The table lists the mean nearest-neighbour distance and density of 10 crystals of space group C2/m that contain oxygen, calculated with SevenNet-l3i5 in SevenNet.

```
crystal     mean nearest-neighbour distance (Å)  density (g/cm³)
BaAu2PbO4                                2.1276            8.278
Na2HfZnO4                                2.1866            6.156
Ca2HfRuO6                                2.0881            6.074
GeO2                                     1.8160            5.121
BaMoP2O8                                 1.6884            3.920
CdSnO3                                   2.0804            6.483
SrRuO3                                   2.1385            5.879
Hf5N5O2                                  2.1740           11.748
Li2CdGeO4                                1.9999            5.062
Zn2Si2GeO8                               1.7295            4.319
```

The mean nearest-neighbour distance of Na2HfZnO4, 2.1866 Å, is the largest in the table, and that of BaMoP2O8, 1.6884 Å, is the smallest. The density and the mean nearest-neighbour distance tend to increase together across the table. The tendency does not hold for CdSnO3 and SrRuO3: the density of CdSnO3 is higher (6.483 g/cm³ against 5.879 g/cm³), but its mean nearest-neighbour distance, 2.0804 Å, is smaller than that of SrRuO3, 2.1385 Å.